**Survey of volume per atom, elastic constant C44, elastic constant C11 and elastic constant C33 in crystals that contain indium**

Each row gives the calculated volume per atom, elastic constant C44, elastic constant C11 and elastic constant C33 for one of 15 crystals that contain indium. The calculations used PET-OMat-S+D3(BJ), run in UPET 0.3.1.

| crystal | structure | volume per atom (Å³) | C44 (GPa) | C11 (GPa) | C33 (GPa) |
|---|---|---|---|---|---|
| Sc4InN5 | I4/m | 11.518 | 146.6 | 376.2 | 373 |
| InBN2 | P-4m2 | 10.006 | 116.3 | 369.7 | 403 |
| YIn5N6 | P-3m1 | 13.024 | 82.1 | 298.2 | 294 |
| Hf2InPt2Sb | I-42d | 20.979 | 75.2 | 227.4 | 223 |
| In2O3 | P-3m1 | 12.639 | 56.0 | 248.1 | 110 |
| Ga3InAs4 | P-4m2 | 24.302 | 43.4 | 112.8 | 94 |
| Ga5InAs6 | P3m1 | 23.870 | 28.9 | 110.5 | 138 |
| GaIn5As5P | P3m1 | 27.149 | 24.0 | 97.8 | 109 |
| VInC2 | P6_3mc | 13.788 | 23.3 | 226.6 | 242 |
| In4As3P | R3m | 27.815 | 23.0 | 97.0 | 105 |
| Ga4In3Sb7 | R3m | 31.468 | 18.6 | 75.3 | 83 |
| In8Te2Se3S3 | P3m1 | 29.473 | 10.9 | 62.1 | 39 |
| In8TeSe6S | R3m | 29.734 | 10.3 | 62.9 | 34 |
| GaInSe3 | R3m | 25.395 | 9.8 | 88.4 | 50 |
| InSbTe2S | R3m | 28.370 | 7.0 | 63.0 | 48 |

The elastic constant C11 and the volume per atom broadly move in opposite directions across the table. The trend does not hold for Ga4In3Sb7 against In8Te2Se3S3. Although Ga4In3Sb7 has a higher elastic constant C11, 75.3 GPa compared with 62.1 GPa, its volume per atom of 31.468 Å³ is larger than the 29.473 Å³ of In8Te2Se3S3.

The elastic constant C11 ranges from 62.1 GPa for In8Te2Se3S3 to 376.2 GPa for Sc4InN5. The 3 crystals that contain nitrogen have a mean elastic constant C11 of 348.0 GPa, against 122.7 GPa for the others.